# Data on mean nearest-neighbour distance, work function and density of states near the Fermi level for films with (001) faces

The table below holds the mean nearest-neighbour distance, work function and density of states near the Fermi level of 13 films with (001) faces, obtained from PBE calculations performed in the unnamed code.

```
crystal        crystal structure                     film  mean nearest-neighbour distance (Å)  work function (eV)  DOS within 0.2 eV of the Fermi level (states/eV per atom)
NbC(001)               rock salt                    4.5 Å                               2.1393                3.38                                                      0.366
SrAg2Hg(001)                Cmcm                    7.5 Å                               2.9375                3.61                                                      0.555
HfTiN2(001)                 Pmmn                   12.5 Å                               2.1438                3.64                                                      0.540
W2Mo5(001)                     –  10 Å, Mo at the surface                               2.6318                3.83                                                      0.877
Al3Cu2Ag(001)                  –  13 Å, Ag at the surface                               2.5728                4.05                                                      0.301
W(001)                       bcc                   14.3 Å                               2.7066                4.15                                                      0.778
AgAuPd(001)                    –  12 Å, Ag at the surface                               2.8202                4.27                                                      0.405
AlCu(001)                   C2/m                   13.0 Å                               2.4888                4.43                                                      0.258
AlCo(001)                  P2_13                    9.2 Å                               2.3870                4.50                                                      1.201
PtSi(001)                   Pnma                    6.0 Å                               2.4266                4.70                                                      0.530
VO2(001)                    C2/m                   12.3 Å                               1.8101                4.74                                                      0.450
Cu5Au(001)                     –  13 Å, Cu at the surface                               2.5789                4.76                                                      0.308
Au2Pd(001)                     –  12 Å, Au at the surface                               2.8270                5.14                                                      0.432
```

With 5.14 eV, Au2Pd(001) shows the largest work function. NbC(001) shows the smallest, with 3.38 eV. The data give no clear link between the density of states near the Fermi level and the work function. Crystals that contain gold, 3 in number, average 4.72 eV in work function, while the rest average 4.10 eV. Although HfTiN2(001) and PtSi(001) share almost the same density of states near the Fermi level (0.540 states/eV per atom, 0.530 states/eV per atom), their work functions differ clearly, at 3.64 eV and 4.70 eV.